Crystals that contain fluorine: calculated band gap, effective electron mass and mean nearest-neighbour distance

This memo covers 12 crystals that contain fluorine. Their band gap, effective electron mass and mean nearest-neighbour distance come from rVV10 calculations run in the unnamed code and are given in the table that follows.

```
crystal                band gap (eV)  electron mass (mₑ)  mean nearest-neighbour distance (Å)
CsF (rock salt)                  5.1                0.40                               2.9922
SnPbF4 (P4/nmm)                  3.3                0.67                               2.3131
SnBr2F2 (Cmmm)                   0.9                0.33                               2.2732
Sr2GeSnF8 (P4mm)                 3.7                0.72                               2.2415
PbF4 (C2/c)                      1.2                0.40                               2.2157
Sn4NClF4 (Cm)                    1.7                0.42                               2.1966
RbKAl2F8 (Cmmm)                  6.8                0.50                               1.9899
MnSb2F12 (P-1)                   1.1                0.74                               1.9501
GeF4 (C2/c)                      5.0                0.71                               1.7253
AsPN2F4 (Cm)                     3.5                0.87                               1.6375
CF4 (C2/c)                       9.0                0.67                               1.3446
ZnH10C10N2F4 (P2_1/c)            2.6                2.67                               1.2376
```

Sorting by mean nearest-neighbour distance and by effective electron mass gives broadly opposite orders, since crystals with a larger mean nearest-neighbour distance tend to have a smaller effective electron mass. SnPbF4 and PbF4 go against this tendency. The mean nearest-neighbour distance of SnPbF4 (2.3131 Å) is larger than that of PbF4 (2.2157 Å), yet its effective electron mass (0.67 mₑ) is larger than the effective electron mass of PbF4 (0.40 mₑ). Group the rows into the 3 crystals that contain nitrogen and the rest. The first group has a mean effective electron mass of 1.32 mₑ, the second a mean of 0.57 mₑ. Of the crystals listed, ZnH10C10N2F4 has the largest effective electron mass (2.67 mₑ) and SnBr2F2 has the smallest effective electron mass (0.33 mₑ).